Calculated mean nearest-neighbour distance and surface energy for films that contain barium

For this table we calculated the mean nearest-neighbour distance and surface energy of 7 films that contain barium, using PET-MAD-S 1.6 as implemented in UPET.

| crystal | crystal structure | film | mean nearest-neighbour distance (Å) | surface energy (J/m²) |
|---|---|---|---|---|
| BaCa2F6(010) | Immm | 8.7 Å | 2.423 | 0.97 |
| BaCu2As2(100) | I4/mmm | 6.3 Å | 2.553 | 0.89 |
| BaAgSeF(100) | P4/nmm | 6.5 Å | 2.593 | 0.68 |
| BaF2(010) | Pnma | 6.2 Å | 2.525 | 0.63 |
| BaCdSbF(100) | P4/nmm | 9.3 Å | 2.700 | 0.59 |
| BaIF(100) | P4/nmm | 13.8 Å | 2.917 | 0.39 |
| BaSrI2F2(11-20) | R-3m | 6.4 Å | 2.853 | 0.19 |

Among the crystals in the table, BaCa2F6(010) has the highest surface energy at 0.97 J/m², and BaSrI2F2(11-20) has the lowest at 0.19 J/m². There is a general trend in the table for the mean nearest-neighbour distance to be smaller where the surface energy is higher. One exception is BaCu2As2(100). Its surface energy is higher than that of BaF2(010) (0.89 J/m² against 0.63 J/m²), yet its mean nearest-neighbour distance is larger (2.553 Å against 2.525 Å).